**A table of crystals that contain tantalum with their Young's modulus, transverse speed of sound and bulk modulus**

The following table collects the Young's modulus, transverse speed of sound and bulk modulus for 20 crystals that contain tantalum. Every entry comes from a calculation with MACE-MPA-0+D3(BJ) in MACE 0.3.16.

\begin{tabular}{lrrrr}
\hline
crystal & structure & Young's modulus (GPa) & transverse speed of sound (km/s) & bulk modulus (GPa) \\
\hline
Sc2TaNbO8 & Cm & 141.4 & 3.27 & 155.86 \\
LaTaPb2O6 & C2/m & 101.8 & 2.05 & 122.93 \\
LuYTa2O8 & P2 & 163.4 & 2.70 & 135.94 \\
TaNb2P3 & Cm & 336.0 & 3.93 & 263.23 \\
LaTaSn2O6 & C2/m & 100.9 & 2.34 & 91.44 \\
LuScTa2O8 & P2 & 164.7 & 2.77 & 153.94 \\
YScTa2O8 & P2 & 96.8 & 2.24 & 133.16 \\
YTaO4 & C2/m & 105.9 & 2.53 & 148.21 \\
ScTaSi2O8 & I-4m2 & 256.8 & 4.29 & 214.79 \\
Ba2Ta2O7 & Fd-3m & 196.1 & 3.21 & 144.33 \\
TaNb3Sb4 & Pmm2 & 194.9 & 2.81 & 168.13 \\
NaTaO3 & R-3 & 114.0 & 2.63 & 84.21 \\
LiTaO3 & R3c & 218.1 & 3.48 & 128.12 \\
LaTaSi2O8 & I-4m2 & 194.8 & 3.54 & 189.98 \\
Ba2TaBiO6 & C2/m & 113.2 & 2.30 & 133.86 \\
Ba2ScTaO6 & P4/mmm & 239.2 & 3.72 & 150.89 \\
Sr2TaBiO6 & P2\_1/c & 127.9 & 2.56 & 117.55 \\
Li3TaNb2O9 & Cm & 75.4 & 2.40 & 140.65 \\
NaLiTa2O6 & R3 & 195.7 & 3.34 & 124.37 \\
ScTaNbAlO8 & Cm & 165.4 & 3.51 & 166.58 \\
\hline
\end{tabular}

In most rows, the transverse speed of sound is higher when the Young's modulus is higher. This is a tendency rather than a strict rule. Compare Ba2Ta2O7 and ScTaNbAlO8. Ba2Ta2O7 has the higher Young's modulus, 196.1 GPa against 165.4 GPa. But its transverse speed of sound, 3.21 km/s, is lower than the 3.51 km/s of ScTaNbAlO8. A further exception is found with LaTaPb2O6 and Li3TaNb2O9. Of the two, LaTaPb2O6 has the higher Young's modulus, 101.8 GPa compared with 75.4 GPa for Li3TaNb2O9, but its transverse speed of sound is lower, at 2.05 km/s against 2.40 km/s.